**Calculated values of densities of states near the Fermi level: crystals that contain calcium**

The table lists the densities of states near the Fermi level of 13 crystals that contain calcium, calculated with r2SCAN in GPAW. No calculation is needed for the mean atomic mass, which is determined by the formula.

| crystal | mean atomic mass (u) | DOS within 0.2 eV of the Fermi level (states/eV per atom) |
|---|---|---|
| CaPbBi2 (P4/mmm) | 166.3 | 0.525 |
| CaSnBi2 (P4/mmm) | 144.2 | 0.496 |
| Ba3Ca (P6_3/mmc) | 113.0 | 1.660 |
| SrCaSn2Se6 (Fm-3m) | 83.9 | 0.479 |
| CaRh2 (cubic Laves) | 82.0 | 1.027 |
| CaCu4As2 (R-3m) | 63.4 | 0.184 |
| CaGa2 (R-3m) | 59.8 | 0.526 |
| CaIrO3 (Cmcm) | 56.1 | 0.621 |
| BaCaNb2O6 (P4/mmm) | 45.9 | 0.256 |
| KCaNbWO6 (F-43m) | 45.2 | 0.232 |
| CaBe2Ge2 (P4/nmm) | 40.7 | 0.122 |
| Ca2CuO3 (Immm) | 31.9 | 0.115 |
| CaAl6 (Pm-3m) | 28.9 | 0.131 |

As a rule, though not always, a higher density of states near the Fermi level comes with a higher mean atomic mass. CaIrO3 does not follow this pattern: its density of states near the Fermi level is higher than that of SrCaSn2Se6 (0.621 states/eV per atom against 0.479 states/eV per atom), yet its mean atomic mass is lower (56.1 u against 83.9 u). A similar density of states near the Fermi level does not guarantee a similar mean atomic mass: CaPbBi2 and CaGa2 have a density of states near the Fermi level of 0.525 states/eV per atom and 0.526 states/eV per atom, but a mean atomic mass of 166.3 u and 59.8 u.